Crystals that contain hafnium: volume per atom and longitudinal speed of sound

Calculations with HSE06 in the unnamed code give the volume per atom and longitudinal speed of sound of the 14 crystals that contain hafnium shown in the table. Unlike the other quantities, the mean atomic mass is taken from the formula rather than calculated.

```
crystal,mean atomic mass (u),volume per atom (Å³),longitudinal speed of sound (km/s)
ScHfSn (P4/nmm),114,23.4,4.2
HfZn3Al3 (R-3m),65,18.3,5.1
HfZn3Ga3 (R-3m),83,18.2,4.4
ZrHfAl4 (F-43m),63,17.4,6.6
HfTiAl4 (F-43m),56,16.5,6.8
HfMoSi (P-62m),101,16.4,5.6
HfTaAl4 (F-43m),78,16.3,5.8
Hf3VCo4 (Im-3m),103,15.5,4.8
HfMnIrGe (F-43m),125,14.6,5.1
HfV3Co4 (Im-3m),71,13.4,5.8
MgHfN2 (P3m1),58,12.4,6.1
ZrHf3N4 (P4/mmm),85,11.6,6.4
HfTiO4 (I4_1md),48,11.4,7.3
HfTa3C4 (Pmmm),96,11.3,6.7
```

The mean atomic mass broadly runs against the longitudinal speed of sound: crystals whose longitudinal speed of sound is higher mostly have a lower mean atomic mass. Although the longitudinal speed of sound of HfTa3C4 is higher than that of HfZn3Al3 (6.7 km/s against 5.1 km/s), its mean atomic mass is higher (96 u against 65 u). Among these crystals the longitudinal speed of sound is highest for HfTiO4 (7.3 km/s) and lowest for ScHfSn (4.2 km/s).